## Crystals that contain silicon: effective electron mass and band gap

For 8 crystals that contain silicon I computed the effective electron mass and band gap with MS2 in VASP, and the results are collected in the table below. These calculations start from structures that had already been relaxed with PBEsol. The mean atomic mass does not depend on the calculations at all, as it is fixed by the formula.

```
crystal           mean atomic mass (u)  electron mass (mₑ)  band gap (eV)
MgAg2SiO4 (I-4)                     42                0.35          0.695
TiSiC2 (P6_3mc)                     25                0.72          1.312
MgAg2SiSe4 (I-4)                    73                0.16          1.516
MgAg2SiS4 (I-4)                     50                0.25          2.183
HfZn2SiO6 (R3)                      43                0.35          3.720
Si3SnO8 (C2)                        28                0.73          3.924
LuYSi2O7 (C2)                       39                0.49          5.159
SiO2 (P3_121)                       20                0.49          6.196
```

As a rough rule in this table, the effective electron mass is smaller for crystals whose mean atomic mass is higher, although not every pair follows it. This does not hold for Si3SnO8 and SiO2: the mean atomic mass of Si3SnO8 is higher (28 u compared with 20 u), but its effective electron mass is larger, 0.73 mₑ against 0.49 mₑ. Taking only the 3 crystals that contain magnesium, the average effective electron mass is 0.25 mₑ, compared with 0.56 mₑ for those that do not. The effective electron mass is largest for Si3SnO8, at 0.73 mₑ, and smallest for MgAg2SiSe4, at 0.16 mₑ.